The density of states near the Fermi level and Fermi velocity of crystals of three elements, calculated

Listed below are 14 crystals of three elements with their density of states near the Fermi level and Fermi velocity. All values were calculated with SCAN, using VASP 6.6.1.

| crystal | structure | DOS within 0.2 eV of the Fermi level (states/eV per atom) | mean Fermi velocity (×10⁵ m/s) |
|---|---|---|---|
| ZrAlNi2 | Heusler | 0.75 | 3.66 |
| MoSiC2 | P-4m2 | 0.68 | 3.75 |
| CaFeO2 | P4/mmm | 0.28 | 3.80 |
| GeSn2Pb | P3m1 | 0.19 | 4.14 |
| Al2AsN | P-4m2 | 0.16 | 4.35 |
| Pt2WMo | P4/mmm | 0.69 | 4.77 |
| ZrMoSi2 | Pmm2 | 0.44 | 5.63 |
| LiCo2Ge | Heusler | 0.37 | 5.65 |
| NbMoN2 | P-3m1 | 0.39 | 6.16 |
| ZrWN | P3m1 | 0.31 | 6.41 |
| Ni2SbAs | P-6m2 | 0.44 | 6.58 |
| InAuP2 | P-4m2 | 0.20 | 6.69 |
| Ni2SiGe | Heusler | 0.35 | 6.72 |
| LiAl2Rh | Heusler | 0.35 | 8.70 |

Of the crystals listed, ZrAlNi2 has the highest density of states near the Fermi level (0.75 states/eV per atom). The lowest belongs to Al2AsN (0.16 states/eV per atom). No clear pattern links the density of states near the Fermi level to the Fermi velocity among these crystals.